Results for crystals of space group P4/mmm: Fermi velocity, elastic constant C11 and longitudinal speed of sound

For 9 crystals of space group P4/mmm, the Fermi velocity, elastic constant C11 and longitudinal speed of sound were calculated with r2SCAN, using the unnamed code. The results are collected in the following table.

| crystal | mean Fermi velocity (×10⁵ m/s) | C11 (GPa) | longitudinal speed of sound (km/s) |
|---|---|---|---|
| TaVC2 | 5.4 | 620.4 | 7.767 |
| Nb2RuMo | 4.3 | 425.5 | 6.143 |
| TiGa | 4.7 | 216.2 | 6.072 |
| HfTiAsC | 5.7 | 282.6 | 6.011 |
| Al2RhIr | 4.8 | 356.1 | 5.930 |
| Sc2GaCo | 4.4 | 142.0 | 5.555 |
| NiIr3 | 4.5 | 623.6 | 5.467 |
| ZnPt | 11.9 | 329.3 | 4.382 |
| Hf2AlCu | 3.9 | 170.9 | 4.269 |

The Fermi velocity ranged from 3.9 ×10⁵ m/s for Hf2AlCu to 11.9 ×10⁵ m/s for ZnPt. The Fermi velocity and the elastic constant C11 did not show any clear connection here.